# Table of distance to the site's neighbours and change in volume per atom for point defects in crystals that contain germanium

The table lists the distance to the site's neighbours and change in volume per atom of 7 point defects in crystals that contain germanium, all calculated with PBE in Quantum ESPRESSO 7.5.

\begin{tabular}{lrrrr}
\hline
crystal & crystal structure & defect & mean distance to neighbours (Å) & change in volume (\%) \\
\hline
Si4GeC3 & P-43m & P-doped, cell of 32 atoms & 2.20 & -1.6 \\
TiNbSiGe & Pmmm & 25\% Ta & 2.86 & -0.1 \\
HfGe2SnO8 & I-4 & Al-doped, cell of 48 atoms & 1.82 & 0.0 \\
LaAuGe & P6\_3mc & 25\% Al & 2.63 & 0.9 \\
HfTi2GeO8 & P2/m & F-doped, cell of 24 atoms & 2.14 & 1.7 \\
Si2Ge & P3m1 & In-doped, cell of 24 atoms & 2.55 & 2.0 \\
Si3Ge4Pb & Pm & 8.33\% Bi & 2.81 & 3.3 \\
\hline
\end{tabular}

We find the largest change in volume per atom for Si3Ge4Pb with 8.33% Bi, at 3.3 %, and the smallest change in volume per atom for P-doped Si4GeC3, at −1.6 %. We see no clear link between the distance to the site's neighbours and the change in volume per atom here.